The table below lists the densities of states near the Fermi level of 13 crystals of space group P4/mmm that contain copper, which I calculated with PBEsol in CP2K. The crystal structures were relaxed beforehand with r2SCAN. Mean atomic mass is fixed by the formula, so it is not a result of these calculations.

```json
[
  {"crystal": "Ti3Co2Cu", "mean atomic mass (u)": 54, "DOS within 0.2 eV of the Fermi level (states/eV per atom)": 1.199},
  {"crystal": "Ti5Al4Cu", "mean atomic mass (u)": 41, "DOS within 0.2 eV of the Fermi level (states/eV per atom)": 0.858},
  {"crystal": "TiNbAl5Cu", "mean atomic mass (u)": 42, "DOS within 0.2 eV of the Fermi level (states/eV per atom)": 0.731},
  {"crystal": "Al4CuRh", "mean atomic mass (u)": 46, "DOS within 0.2 eV of the Fermi level (states/eV per atom)": 0.475},
  {"crystal": "Al4Ni5Cu", "mean atomic mass (u)": 46, "DOS within 0.2 eV of the Fermi level (states/eV per atom)": 0.465},
  {"crystal": "Al4CuIr", "mean atomic mass (u)": 61, "DOS within 0.2 eV of the Fermi level (states/eV per atom)": 0.419},
  {"crystal": "Al4CuPt", "mean atomic mass (u)": 61, "DOS within 0.2 eV of the Fermi level (states/eV per atom)": 0.356},
  {"crystal": "Al4CuRu", "mean atomic mass (u)": 45, "DOS within 0.2 eV of the Fermi level (states/eV per atom)": 0.344},
  {"crystal": "Zn2CuPd", "mean atomic mass (u)": 75, "DOS within 0.2 eV of the Fermi level (states/eV per atom)": 0.319},
  {"crystal": "Al4CuIr5", "mean atomic mass (u)": 113, "DOS within 0.2 eV of the Fermi level (states/eV per atom)": 0.291},
  {"crystal": "Zn2CuAg", "mean atomic mass (u)": 76, "DOS within 0.2 eV of the Fermi level (states/eV per atom)": 0.242},
  {"crystal": "Zn2CdCu", "mean atomic mass (u)": 77, "DOS within 0.2 eV of the Fermi level (states/eV per atom)": 0.203},
  {"crystal": "AlCuPd2", "mean atomic mass (u)": 76, "DOS within 0.2 eV of the Fermi level (states/eV per atom)": 0.181}
]
```

- In general, a higher mean atomic mass goes with a lower density of states near the Fermi level in this set, with some exceptions.
- Not every crystal fits. Compared with Al4CuRu, Ti3Co2Cu has a higher mean atomic mass (54 u versus 45 u) but a higher density of states near the Fermi level (1.199 states/eV per atom versus 0.344 states/eV per atom).
- Ti3Co2Cu has the highest density of states near the Fermi level in the table, at 1.199 states/eV per atom, and AlCuPd2 the lowest density of states near the Fermi level, at 0.181 states/eV per atom.
- Taking only the 3 crystals that contain titanium, I get a mean density of states near the Fermi level of 0.929 states/eV per atom, compared with 0.330 states/eV per atom for all other entries.